The table below gives the layer spacing, band gap, interlayer binding energy and mean nearest-neighbour distance of 6 sheets that contain cadmium, as calculated with PBE+D3(BJ) in VASP.

| crystal | form | layer spacing (Å) | band gap (eV) | binding energy of the two layers (J/m²) | mean nearest-neighbour distance (Å) |
|---|---|---|---|---|---|
| Sc2CdSe4 | parallel, Se over Se | 13.691 | 1.29 | 0.193 | 2.55 |
| Cd2AsBr | turned 180°, Cd over Cd | 7.501 | 0.00 | 0.189 | 2.65 |
| Cd2PCl | turned 180°, Cd over Cd | 7.269 | 0.00 | 0.180 | 2.55 |
| CdI2 | parallel, I over a deeper I | 6.862 | 2.34 | 0.214 | 3.00 |
| CdCl2 | parallel, Cl over Cl | 6.548 | 3.80 | 0.120 | 2.66 |
| CdF2 | turned 180°, F over F | 5.065 | 3.62 | 0.102 | 2.28 |

As a rule, the layer spacing and the band gap move in opposite directions in this table, although individual crystals may depart from this. Compare Sc2CdSe4 and Cd2PCl: the layer spacing is larger for Sc2CdSe4 (13.691 Å against 7.269 Å), whereas the band gap of Sc2CdSe4 is larger (1.29 eV against 0.00 eV). This does not follow the tendency.